The following table gathers calculated values of the outward shift of the neighbours, maximum gap near the Fermi level and maximum atomic spin moment for 17 chlorine vacancies. All of them come from PBEsol calculations carried out in the unnamed code.

```
crystal,crystal structure,defect,mean outward shift of neighbours (Å),max. gap near the Fermi level (eV),max. spin moment of an atom (μB)
LuInAsCl,–,"Cl vacancy, sheet, cell of 35 atoms",0.023,0.86,0.044
KCl,Immm,"Cl vacancy, −1% biaxial strain in the (110) plane, cell of 31 atoms",0.021,4.15,0.016
Cs2PtCl3F3,Fmm2,"Cl vacancy (site 2 of 2), cell of 35 atoms",-0.066,1.04,0.379
K2PtCl4,P4/mmm,"Cl vacancy, cell of 27 atoms",0.025,0.76,0.419
Na2MnCl4,Pbam,"Cl vacancy (4-fold site), cell of 27 atoms",0.566,1.22,4.237
Na6MnCl8,Fm-3m,"Cl vacancy (5-fold site), cell of 29 atoms",0.010,1.32,4.322
LaCl3,P6_3/m,"Cl vacancy, cell of 23 atoms",0.070,3.65,0.117
Na6BrCl5,C2/m,"Cl vacancy (site 1 of 3), cell of 35 atoms",0.006,3.40,0.020
Rb3Cr2Cl9,P6_3/mmc,"Cl vacancy (5-fold site), cell of 27 atoms",0.084,0.45,3.154
K4BrCl3,R-3m,"Cl vacancy (site 2 of 2), +1% biaxial strain in the (0001) plane, cell of 31 atoms",0.040,3.60,0.016
ThCl4,I4_1/amd,"Cl vacancy, cell of 29 atoms",-0.289,3.70,0.199
CaCl2O4,–,"Cl vacancy, sheet, cell of 27 atoms",-0.370,1.59,0.323
LiCl,Immm,"Cl vacancy, +1.5% biaxial strain in the (110) plane, cell of 53 atoms",-0.014,3.91,0.023
PbCl2,Pnma,"Cl vacancy (4-fold site), cell of 23 atoms",0.002,2.35,0.120
Li2BrCl,P3m1,"Cl vacancy, cell of 35 atoms",-0.038,3.33,0.041
K2BrClO6,R3m,"Cl vacancy, cell of 69 atoms",-0.389,2.06,0.269
Cs5RbCl6,P-3m1,"Cl vacancy (site 1 of 3), cell of 35 atoms",0.048,4.09,0.017
```

Crystals with a larger maximum atomic spin moment mostly show a smaller maximum gap near the Fermi level, even if a few do not follow this pattern. A counterexample is provided by the Cl vacancy in ThCl4 and the Cl vacancy in Li2BrCl. With a maximum atomic spin moment of 0.199 μB, the Cl vacancy in ThCl4 lies above the Cl vacancy in Li2BrCl at 0.041 μB, but its maximum gap near the Fermi level, at 3.70 eV, is larger than the 3.33 eV found for the Cl vacancy in Li2BrCl. Another case is the Cl vacancy in CaCl2O4 compared with the Cl vacancy in LuInAsCl. Although the Cl vacancy in CaCl2O4 has a larger maximum atomic spin moment (0.323 μB versus 0.044 μB), its maximum gap near the Fermi level (1.59 eV) is larger than that of the Cl vacancy in LuInAsCl (0.86 eV). The maximum gap near the Fermi level is largest for the Cl vacancy in KCl (4.15 eV) and smallest for the Cl vacancy in Rb3Cr2Cl9 (0.45 eV).